Table of band gap and electron affinity for sheets that contain magnesium

The table lists band gap and electron affinity for 7 sheets that contain magnesium, all calculated with r2SCAN in the unnamed plane-wave code.

| crystal | band gap (eV) | electron affinity (eV) |
|---|---|---|
| MgHgBr4 | 2.497 | 4.8 |
| MgCdI4 | 2.809 | 3.9 |
| MgMnZn2Cl8 | 3.254 | 3.6 |
| MgCdBr4 | 4.102 | 3.5 |
| MgZnBr4 | 4.137 | 3.4 |
| MgCdCl4 | 4.960 | 3.4 |
| MgB2H8 | 6.175 | 2.8 |

Of the crystals listed, MgHgBr4 had the largest electron affinity, 4.8 eV, and MgB2H8 the smallest electron affinity, 2.8 eV. Where the electron affinity was larger, the band gap was mostly smaller.